## Crystals of space group R3m: calculated longitudinal speed of sound, mean nearest-neighbour distance and transverse speed of sound

This table gives the longitudinal speed of sound, mean nearest-neighbour distance and transverse speed of sound of 9 crystals of space group R3m, as obtained from PBEsol+D3 calculations carried out in SIESTA 5.4.2.

```
crystal    longitudinal speed of sound (km/s)  mean nearest-neighbour distance (Å)  transverse speed of sound (km/s)
MgGaInO4                                6.472                                 1.99                               3.2
AlTlAsP                                 4.323                                 2.44                               2.3
CdZnS2                                  4.829                                 2.36                               2.2
MgCdS2                                  4.871                                 2.46                               2.1
MgCdSe2                                 3.965                                 2.58                               1.7
ZnCdSe2                                 3.907                                 2.49                               1.7
ZnCdTe2                                 3.567                                 2.68                               1.7
MgCdTe2                                 3.423                                 2.78                               1.6
MgGaInSe4                               3.613                                 2.53                               1.5
```

Looking down the table, one sees that the mean nearest-neighbour distance mostly runs opposite to the longitudinal speed of sound: crystals with a higher longitudinal speed of sound usually have a smaller mean nearest-neighbour distance. A comparison of MgCdS2 with AlTlAsP runs against this tendency: MgCdS2 has a higher longitudinal speed of sound (4.871 km/s against 4.323 km/s), and yet its mean nearest-neighbour distance, 2.46 Å, is larger than the 2.44 Å of AlTlAsP.

The longitudinal speed of sound is highest for MgGaInO4 (6.472 km/s) and lowest for MgCdTe2 (3.423 km/s). The longitudinal speed of sound decreases at each step of the series MgCdS2 4.871 km/s, MgCdSe2 3.965 km/s, MgCdTe2 3.423 km/s, in which one element moves down its group while the rest stays the same.